The table lists Poisson's ratio, density and transverse speed of sound for 8 crystals that contain bromine. All values were calculated with PET-MAD-S 1.6 in UPET.

| crystal | structure | Poisson's ratio | density (g/cm³) | transverse speed of sound (km/s) |
|---|---|---|---|---|
| KBr | CsCl type | 0.316 | 3.12 | 1.46 |
| SrAgSeBr | P4/nmm | 0.336 | 5.61 | 1.54 |
| Na4BrF3 | Pm-3m | 0.253 | 2.83 | 2.70 |
| Ba2BrClF2 | P2_1/m | 0.301 | 4.84 | 1.99 |
| CsRbSI3Br3 | R3m | 0.276 | 4.29 | 1.16 |
| Ag3SBr | R3 | 0.393 | 6.35 | 1.18 |
| Cu4IBr3 | P-43m | 0.391 | 5.44 | 1.48 |
| CsNaGeBr6 | F-43m | 0.310 | 3.66 | 1.32 |

Mostly, the density is higher in crystals whose Poisson's ratio is higher. The tendency does not always hold. For KBr, the Poisson's ratio is higher than for Ba2BrClF2 (0.316 against 0.301), and still its density is lower (3.12 g/cm³ against 4.84 g/cm³). 6.35 g/cm³ for Ag3SBr is the highest density listed. The lowest is 2.83 g/cm³, for Na4BrF3. Not all of these crystals need be possible to make, and such calculations do not settle it. Some exist only on paper.